For 16 crystals of space group Pnma, we calculated the band gaps. The calculations used LDA and were carried out in the unnamed plane-wave code. Unlike the other columns, the mean atomic mass is not a calculated value. It is read off the formula.

```
crystal,band gap (eV),mean atomic mass (u)
CaF2,7.99,26.0
BaF2,7.04,58.4
PbF2,4.06,81.7
LaScO3,3.90,46.4
SnClF,2.95,57.7
BiCl3,2.85,78.8
ZrO2,2.80,41.1
SrO2,2.78,39.9
CaTiO3,2.43,27.2
Cs2S,2.29,99.3
Sb2S3,1.09,67.9
Zr3N4,1.00,47.1
BaCu2S2,0.90,65.7
Sn2S3,0.29,66.7
ZrP2,0.00,51.1
Co2Si,0.00,48.7
```

The mean atomic mass of BaF2 is 58.4 u, and that of SnClF is 57.7 u. These are nearly the same. The band gap, 7.04 eV against 2.95 eV, is clearly not. The mean atomic mass and the band gap do not follow each other in any obvious way. The mean band gap comes to 5.51 eV for the 4 crystals that contain fluorine. It comes to 1.69 eV for all the others. With LDA, calculated band gaps are usually smaller than those found in measurements.